## Work function, surface energy and mean nearest-neighbour distance across films with (0001) faces

I ran LDA calculations in the unnamed plane-wave code for 7 films with (0001) faces. The table gives their work function, surface energy and mean nearest-neighbour distance.

| crystal | crystal structure | film | work function (eV) | surface energy (J/m²) | mean nearest-neighbour distance (Å) |
|---|---|---|---|---|---|
| Ag(0001) | P6_3/mmc | 11.8 Å | 4.97 | 1.14 | 2.816 |
| Te(0001) | P3_121 | 10.0 Å | 4.59 | 0.55 | 2.793 |
| MoSn2(0001) | P6_222 | 12.3 Å | 4.47 | 1.32 | 2.754 |
| InMo3Se3(0001) | P6_3/m | 6.7 Å | 4.55 | 1.16 | 2.613 |
| Ru3Mo(0001) | P6_3/mmc | 12.9 Å | 5.00 | 2.92 | 2.561 |
| Co(0001) | hcp | 13.9 Å | 5.41 | 2.77 | 2.381 |
| Ti2O3(0001) | R-3c | 4.6 Å | 3.63 | 1.57 | 1.849 |

Crystals with a higher surface energy mostly have a smaller mean nearest-neighbour distance. It is a tendency, not a strict rule. Against this, Ru3Mo(0001) has a higher surface energy than Ti2O3(0001) (2.92 J/m² against 1.57 J/m²). Its mean nearest-neighbour distance, 2.561 Å, is larger than that of Ti2O3(0001), 1.849 Å.